## Work function and density of states near the Fermi level of films with (110) faces that contain nitrogen

The unnamed code was used with PBEsol to calculate work function and density of states near the Fermi level. The calculations cover 10 films with (110) faces that contain nitrogen. The table below gives the results.

| crystal | crystal structure | film | work function (eV) | DOS within 0.2 eV of the Fermi level (states/eV per atom) |
|---|---|---|---|---|
| AlGa2BN4(110) | – | 8 Å, B at the surface | 5.09 | 0.1 |
| TaMoN(110) | P4/nmm | 4.3 Å | 3.88 | 0.6 |
| Ti2N(110) | rutile | 6.9 Å | 3.62 | 0.9 |
| Nb5CN4(110) | I4/m | 19.7 Å | 3.27 | 0.4 |
| ZrN(110) | rock salt | 4.8 Å | 3.19 | 0.6 |
| TiN(110) | rock salt | 13.4 Å | 3.17 | 0.4 |
| SrCu2N2(110) | P2/m | 5.0 Å | 2.65 | 0.8 |
| ZrTi2N3(110) | I4/mmm | 8.7 Å | 2.53 | 0.5 |
| ZrTi2N2O(110) | I4mm | 6.6 Å | 2.39 | 0.4 |
| Y4HfN5(110) | I4/m | 21.3 Å | 1.52 | 0.2 |

The work function does not follow the density of states near the Fermi level in any clear way here. For Ti2N(110), the density of states near the Fermi level is 0.9 states/eV per atom. No other crystal in the table reaches this value. At the other end, AlGa2BN4(110) has the lowest density of states near the Fermi level, 0.1 states/eV per atom.